### Crystals of three elements: maximum zone-centre phonon frequency without LO shift and density

This page collects the calculated maximum zone-centre phonon frequency without LO shift and density of 18 crystals of three elements, obtained with PET-OMat-S in UPET 0.3.1.

| crystal | structure | max. phonon at Γ, no LO shift (cm⁻¹) | density (g/cm³) |
|---|---|---|---|
| Hf7CN6 | R-3m | 606 | 13.536 |
| Fe2PdPt | P3m1 | 245 | 12.282 |
| CoCuPt | half-Heusler | 255 | 11.742 |
| TaMo3N2 | C2/m | 639 | 11.014 |
| MnFe6Pt | Cmmm | 287 | 10.063 |
| AlGaPt | R-3m | 272 | 9.094 |
| Fe3Co3Pd | R3 | 260 | 8.918 |
| Zr4ZnPt | C2/m | 213 | 8.530 |
| In2NiO4 | I4/mmm | 724 | 7.028 |
| Fe3Ni3Se4 | Cm | 254 | 6.593 |
| Co2PtSi6 | Immm | 396 | 6.397 |
| MgAgN | half-Heusler | 223 | 5.767 |
| Zn3CdO4 | P3m1 | 542 | 5.743 |
| ZnCd3Te4 | P3m1 | 169 | 5.472 |
| In2NiF4 | I4/mmm | 416 | 5.045 |
| Mn3Cd2Te5 | R3m | 191 | 5.045 |
| V3In3N8 | P-6 | 879 | 4.765 |
| K2NiO2 | I4/mmm | 768 | 2.726 |

- Of all entries, V3In3N8 has the highest maximum zone-centre phonon frequency without LO shift (879 cm⁻¹) and ZnCd3Te4 the lowest maximum zone-centre phonon frequency without LO shift (169 cm⁻¹).
- No clear trend connects maximum zone-centre phonon frequency without LO shift with density in this table.
- Mean maximum zone-centre phonon frequency without LO shift: 678 cm⁻¹ for the 3 crystals that contain oxygen, 354 cm⁻¹ for the others.
- Similar maximum zone-centre phonon frequency without LO shift does not mean similar density: CoCuPt and Fe3Ni3Se4 have 255 cm⁻¹ and 254 cm⁻¹, but 11.742 g/cm³ and 6.593 g/cm³.